Calculation record: minimum direct gap and effective hole mass of crystals that contain selenium

The following table holds the minimum direct gap and effective hole mass of 7 crystals that contain selenium. The values come from calculations in GPAW with GLLB-SC. The crystal structures were relaxed beforehand with rev-vdW-DF2.

\begin{tabular}{lrrr}
\hline
crystal & structure & minimum direct gap (eV) & hole mass (mₑ) \\
\hline
Ge2Sb4Te7Se & Cm & 0.44 & 0.3 \\
Sc2Ge2Se5 & P-3m1 & 1.32 & 0.5 \\
W2Mo2Te7Se & Pm & 1.22 & 0.5 \\
CdPbSe2 & R3m & 2.26 & 0.9 \\
WMoSe3S & P3m1 & 1.23 & 0.9 \\
SiSnSe2F2 & Pmn2\_1 & 2.64 & 1.2 \\
PtSn2SeS5 & P3m1 & 1.86 & 1.5 \\
\hline
\end{tabular}

In most cases, a larger minimum direct gap goes with a larger effective hole mass. Sc2Ge2Se5 and WMoSe3S depart from this tendency. The minimum direct gap of Sc2Ge2Se5 is larger (1.32 eV against 1.23 eV), but its effective hole mass is smaller (0.5 mₑ against 0.9 mₑ).

Calculations of this kind do not show whether all of these crystals can be made. Some exist only on paper.